Calculations with SevenNet-l3i5+D3(BJ) in SevenNet 0.13.0 gave the substitution energy, change in volume per atom and distance to the site's neighbours listed here. The table holds 9 point defects in crystals that contain tin.

| crystal | crystal structure | defect | substitution energy (eV) | change in volume (%) | mean distance to neighbours (Å) |
|---|---|---|---|---|---|
| CdSnP2 | I-42d | Ag-doped, cell of 32 atoms | 0.877 | -0.75 | 2.51 |
| TiSnSe4 | P3m1 | Cl-doped, cell of 24 atoms | -0.876 | 0.46 | 2.64 |
| ZnSn3O4 | Pmm2 | Cl-doped, cell of 32 atoms | 1.216 | 4.34 | 2.36 |
| MoSnS4 | P-6m2 | Sb-doped, cell of 24 atoms | 0.912 | 0.77 | 2.57 |
| Si2SnC3 | Imm2 | B-doped, cell of 30 atoms | 0.632 | 0.86 | 1.99 |
| Sn4Se5S3 | Pm | P-doped, cell of 24 atoms | 1.517 | -1.47 | 2.58 |
| GeSn3O8 | Immm | Sb-doped, cell of 24 atoms | 1.298 | 1.51 | 2.07 |
| NbCoSn | I-4m2 | Fe-doped, −1.5% biaxial strain in the (001) plane, cell of 24 atoms | 0.508 | -0.19 | 2.52 |
| MgCdSn2O6 | R3 | Sb-doped, cell of 40 atoms | 1.165 | 0.32 | 2.04 |

Distance to the site's neighbours does not tell us much about substitution energy here. There is no clear pattern. The highest substitution energy in the table belongs to P-doped Sn4Se5S3. The lowest belongs to Cl-doped TiSnSe4. Defect energies are given for neutral defects, with atoms taken from or added to the pure elements.